Computed formation energy and mean nearest-neighbour distance for a set of crystals that contain titanium

Calculated values (PBEsol, VASP) of the formation energy and mean nearest-neighbour distance for 8 crystals that contain titanium follow. The mean atomic mass is not a calculated result. It follows from the formula.

\begin{tabular}{lrrrr}
\hline
crystal & structure & mean atomic mass (u) & formation energy (eV/atom) & mean nearest-neighbour distance (Å) \\
\hline
Cs2TiInH6 & Fm-3m & 43.5 & -0.02 & 2.2113 \\
Ti4GaSn & P-6m2 & 63.3 & -0.41 & 2.6681 \\
ZrTiW2Si4 & Pm & 77.4 & -0.44 & 2.5130 \\
Ti2Co2SiGe & P-6 & 52.4 & -0.77 & 2.3963 \\
TiFeO3 & Cmcm & 30.3 & -2.17 & 1.9912 \\
Ti2SiGeO8 & I-4 & 27.0 & -2.63 & 1.7671 \\
Mg2ZrTiO6 & P4mm & 28.4 & -2.86 & 1.9180 \\
BaSrZrTiO6 & Pmmm & 46.0 & -3.30 & 2.1605 \\
\hline
\end{tabular}

- The tendency is clear but not strict: a higher formation energy usually means a larger mean nearest-neighbour distance.
- An exception: Cs2TiInH6, with formation energy -0.02 eV/atom, has a mean nearest-neighbour distance of 2.2113 Å, while ZrTiW2Si4, with formation energy -0.44 eV/atom, has 2.5130 Å. So Cs2TiInH6 has the higher formation energy, but its mean nearest-neighbour distance is smaller.
- Ti2SiGeO8 has a higher formation energy than BaSrZrTiO6 (-2.63 eV/atom against -3.30 eV/atom), yet a smaller mean nearest-neighbour distance (1.7671 Å against 2.1605 Å). This pair is a further exception.
- Mean formation energy: -2.74 eV/atom for the 4 crystals that contain oxygen, -0.41 eV/atom for the rest.
- The highest formation energy in the table belongs to Cs2TiInH6 (-0.02 eV/atom), the lowest to BaSrZrTiO6 (-3.30 eV/atom).